We calculated volume per atom and density for 9 crystals of space group P-4m2. The method was PBE. The program was VASP. The results are listed below. Mean atomic masses were not calculated by the method. They are taken from the formula.

| crystal | mean atomic mass (u) | volume per atom (Å³) | density (g/cm³) |
|---|---|---|---|
| Sc2H3F3 | 19 | 15.88 | 1.960 |
| TiO2 | 27 | 10.12 | 4.368 |
| AlSi2 | 28 | 17.17 | 2.681 |
| AsP2 | 46 | 25.43 | 2.980 |
| GaIn2P3 | 65 | 19.83 | 5.475 |
| SiGe7 | 67 | 23.48 | 4.743 |
| Cd4SeS3 | 78 | 28.11 | 4.614 |
| Zn5CdTe6 | 100 | 30.55 | 5.457 |
| PrGa2Sb3 | 108 | 26.46 | 6.753 |

Crystals with a larger volume per atom mostly have a higher mean atomic mass as well. Sc2H3F3 and TiO2 are one exception to this. The volume per atom of Sc2H3F3 is larger (15.88 Å³ against 10.12 Å³). Its mean atomic mass is lower (19 u against 27 u). The volume per atom ranges from 10.12 Å³ for TiO2 to 30.55 Å³ for Zn5CdTe6.